### Films that contain oxygen: band gap, electron affinity, ionisation energy and maximum atomic spin moment

For 6 films that contain oxygen we calculated the band gap, electron affinity, ionisation energy and maximum atomic spin moment with r2SCAN in the unnamed plane-wave code, and the results are gathered in the table below. Structure relaxation was done separately with PBEsol before the calculations shown here.

```
crystal,crystal structure,film,band gap (eV),electron affinity (eV),ionisation energy (eV),max. spin moment of an atom (μB)
TiNiO3(0001),R-3,4.5 Å,0.4,1.92,2.3,1.6
SrNiO2(001),Cmcm,7.4 Å,0.6,2.59,3.2,1.4
HfVO4(001),P2_1/c,5.1 Å,1.0,4.09,5.0,0.7
Zn2CuPbO4(110),–,"8 Å, Pb at the surface",0.4,4.42,4.8,0.5
NbVO4(110),I4_1md,4.7 Å,0.6,4.86,5.5,1.4
TiCrO4(100),Pmn2_1,8.7 Å,0.2,5.82,6.0,2.1
```

As a rule of thumb for this table, a higher ionisation energy goes along with a larger electron affinity, though not in every case. One exception to this is HfVO4(001), which has a higher ionisation energy than Zn2CuPbO4(110) (5.0 eV against 4.8 eV), yet its electron affinity of 4.09 eV is smaller than the 4.42 eV of Zn2CuPbO4(110). The largest electron affinity in the table belongs to TiCrO4(100) (5.82 eV), and the smallest to TiNiO3(0001) (1.92 eV).